### Computed mean nearest-neighbour distance and maximum zone-centre phonon frequency without LO shift for crystals that contain aluminium

The table below lists the mean nearest-neighbour distance and maximum zone-centre phonon frequency without LO shift of 8 crystals that contain aluminium, as calculated with r2SCAN+rVV10 in VASP 6.6.1. Unlike the other columns, the mean atomic mass was taken from the formula rather than calculated.

<table>
<tr><th>crystal</th><th>structure</th><th>mean atomic mass (u)</th><th>mean nearest-neighbour distance (Å)</th><th>max. phonon at Γ, no LO shift (cm⁻¹)</th></tr>
<tr><td>AlClO</td><td>Pmmn</td><td>26.1</td><td>2.0015</td><td>827</td></tr>
<tr><td>Li2AlPd</td><td>F-43m</td><td>36.8</td><td>2.6211</td><td>444</td></tr>
<tr><td>AlCo</td><td>CsCl type</td><td>43.0</td><td>2.4386</td><td>355</td></tr>
<tr><td>Al3As2P</td><td>I-4m2</td><td>43.6</td><td>2.4147</td><td>437</td></tr>
<tr><td>AlAs</td><td>wurtzite</td><td>51.0</td><td>2.4512</td><td>370</td></tr>
<tr><td>AlGaSbP</td><td>Pmm2</td><td>62.4</td><td>2.4613</td><td>403</td></tr>
<tr><td>AlGa2SbAs2</td><td>P3m1</td><td>73.0</td><td>2.4808</td><td>364</td></tr>
<tr><td>AlOs2Mo</td><td>Heusler</td><td>125.8</td><td>2.6456</td><td>325</td></tr>
</table>

Crystals with a higher mean atomic mass tended to have a lower maximum zone-centre phonon frequency without LO shift. One exception was AlGaSbP, whose mean atomic mass of 62.4 u was higher than the 43.0 u of AlCo, while its maximum zone-centre phonon frequency without LO shift, 403 cm⁻¹, was higher than that of AlCo, 355 cm⁻¹. The maximum zone-centre phonon frequency without LO shift ranged from 325 cm⁻¹ for AlOs2Mo to 827 cm⁻¹ for AlClO.